Crystals of space group I-4m2: net spin moment per atom and density of states near the Fermi level

For 9 crystals of space group I-4m2 we computed the net spin moment per atom and density of states near the Fermi level with LDA in SIESTA 5.4.2, and the results are collected in the table. The crystal structures were relaxed beforehand with PBEsol, a different method from the one used for these values. The mean atomic mass is not a calculated property here. It is taken straight from the composition given by the formula.

\begin{tabular}{lrrr}
\hline
crystal & net moment per atom (μB) & mean atomic mass (u) & DOS within 0.2 eV of the Fermi level (states/eV per atom) \\
\hline
MnCoB2 & 0.34 & 33.87 & 0.67 \\
FeCoB2 & 0.37 & 34.10 & 0.59 \\
CaCoNiGe2 & 0.00 & 60.59 & 0.83 \\
CaCoNiAs2 & 0.10 & 61.51 & 0.88 \\
AlCoCuRu & 0.33 & 62.63 & 1.09 \\
SrMnCoAs2 & 0.16 & 70.27 & 0.79 \\
HfCoNiSi2 & 0.00 & 70.46 & 0.75 \\
AlCoCuIr & 0.38 & 85.42 & 1.07 \\
Ni2PdPt & 0.51 & 104.72 & 1.58 \\
\hline
\end{tabular}

If you compare two crystals from the table, the one with the higher mean atomic mass usually also has the higher density of states near the Fermi level. Compare HfCoNiSi2 with CaCoNiAs2. Although HfCoNiSi2 has a higher mean atomic mass (70.46 u versus 61.51 u), its density of states near the Fermi level is lower (0.75 states/eV per atom versus 0.88 states/eV per atom). Sorted from the highest density of states near the Fermi level to the lowest density of states near the Fermi level, the list starts with Ni2PdPt at 1.58 states/eV per atom and ends with FeCoB2 at 0.59 states/eV per atom.